### Table of change in volume per atom, distance to the site's neighbours and substitution energy for point defects in crystals that contain tellurium

For 14 point defects in crystals that contain tellurium, the change in volume per atom, distance to the site's neighbours and substitution energy were calculated with rev-vdW-DF2, using VASP 6.6.1, and are collected in the following table.

| crystal | crystal structure | defect | change in volume (%) | mean distance to neighbours (Å) | substitution energy (eV) |
|---|---|---|---|---|---|
| TaMoTe2Se2 | P3m1 | I-doped, cell of 24 atoms | 0.239 | 2.841 | -0.69 |
| W2Mo2Te3S5 | P3m1 | Sb-doped, cell of 36 atoms | -0.240 | 2.803 | 0.91 |
| WMoTe2SeS | P3m1 | P-doped, cell of 24 atoms | -1.540 | 2.411 | 0.94 |
| GeSb2Te4 | R3m | As-doped, cell of 28 atoms | -2.102 | 2.785 | 0.31 |
| NbWTeS3 | P3m1 | I-doped, +0.8% biaxial strain in the (0001) plane, cell of 24 atoms | -0.407 | 2.747 | 0.12 |
| ZrMoTe2Se2 | P3m1 | As-doped, cell of 24 atoms | -0.477 | 2.620 | 1.57 |
| Sc2Ge2Te5 | P-3m1 | Hg-doped, cell of 36 atoms | 0.833 | 3.338 | 3.05 |
| ZrTe2 | CdI2 type | Hf-doped, cell of 27 atoms | -0.015 | 2.884 | 0.24 |
| Mo4Te5S3 | P3m1 | Sb-doped, cell of 36 atoms | -0.421 | 2.785 | 0.75 |
| MoTe2 | P6_3/mmc | Ca-doped, cell of 24 atoms | 3.316 | 2.971 | 0.89 |
| WTe2 | P6_3/mmc | Se-doped, cell of 24 atoms | -1.052 | 2.563 | -0.65 |
| WMoTe2Se2 | P3m1 | Sb-doped, cell of 36 atoms | -0.427 | 2.790 | 1.21 |
| WMo3Te6Se2 | P3m1 | S-doped, cell of 36 atoms | -0.421 | 2.442 | -0.45 |
| WMoTe2S2 | P3m1 | As-doped, cell of 24 atoms | 0.226 | 2.541 | 1.56 |

The distance to the site's neighbours is largest for Hg-doped Sc2Ge2Te5 (3.338 Å) and smallest for P-doped WMoTe2SeS (2.411 Å). The distance to the site's neighbours and the change in volume per atom broadly rise together: the crystals with a larger distance to the site's neighbours mostly have a larger change in volume per atom. An exception is seen with Sb-doped WMoTe2Se2 and As-doped WMoTe2S2: Sb-doped WMoTe2Se2 has the larger distance to the site's neighbours (2.790 Å against 2.541 Å), yet its change in volume per atom (-0.427 %) is smaller than that of As-doped WMoTe2S2 (0.226 %).

The defect energies are for neutral defects, with atoms exchanged with the pure elements.